For 15 point defects in crystals that contain selenium, the defect formation energy and maximum gap near the Fermi level were calculated with PBE+D3(BJ) in VASP 6.6.1. The results are listed in the table below.

\begin{tabular}{lrrrr}
\hline
crystal & crystal structure & defect & defect formation energy (eV) & max. gap near the Fermi level (eV) \\
\hline
BiSb3Se6 & R3m & O interstitial, cell of 31 atoms & -0.4 & 0.21 \\
Sb4Te3Se3 & P2/m & Te vacancy (3-fold site), cell of 29 atoms & 1.5 & 0.25 \\
Sb2TeSeS & R3m & Se-on-Sb antisite (6-fold site), cell of 35 atoms & 1.6 & 0.29 \\
MoSeS & P-6m2 & Se vacancy, cell of 23 atoms & 2.8 & 0.34 \\
Sn2SeS3 & P3m1 & S vacancy (site 2 of 6), cell of 35 atoms & 1.5 & 0.47 \\
WMo3Se8 & Pmm2 & Se vacancy (site 4 of 4), cell of 23 atoms & 3.2 & 0.48 \\
GaIn3Se2S2 & P3m1 & S-on-Se antisite (site 2 of 2), cell of 32 atoms & -0.3 & 0.53 \\
Ga4SeS3 & Imm2 & Se vacancy, cell of 31 atoms & 2.7 & 0.56 \\
Mo4Se3S5 & P3m1 & Se-on-S antisite (site 4 of 5), cell of 36 atoms & 0.5 & 0.58 \\
InSe & P6\_3/mmc & Se vacancy, −4.5\% biaxial strain in the (0001) plane, cell of 31 atoms & 1.0 & 0.61 \\
W2Se3S & Pmn2\_1 & S interstitial, cell of 25 atoms & 2.3 & 0.70 \\
HfSeS & P3m1 & S-on-Se antisite, +1\% biaxial strain in the (0001) plane, cell of 27 atoms & -0.5 & 0.73 \\
Ga3InSe3S & P3m1 & S-on-Se antisite (site 1 of 3), cell of 32 atoms & -0.3 & 0.77 \\
W4Se3S5 & Cm & Se-on-S antisite (site 5 of 5), cell of 24 atoms & 0.6 & 0.84 \\
Mg3H4Se5 & P-3m1 & Cu interstitial, cell of 37 atoms & 2.0 & 1.20 \\
\hline
\end{tabular}

The maximum gap near the Fermi level is largest for the Cu interstitial in Mg3H4Se5 (1.20 eV) and smallest for the O interstitial in BiSb3Se6 (0.21 eV). Sorted by defect formation energy, the crystals show no systematic order in maximum gap near the Fermi level. The mean maximum gap near the Fermi level is 0.25 eV for the 3 crystals that contain antimony and 0.65 eV for all others. The defects carry no charge, and the atoms added or removed are exchanged with the pure elements.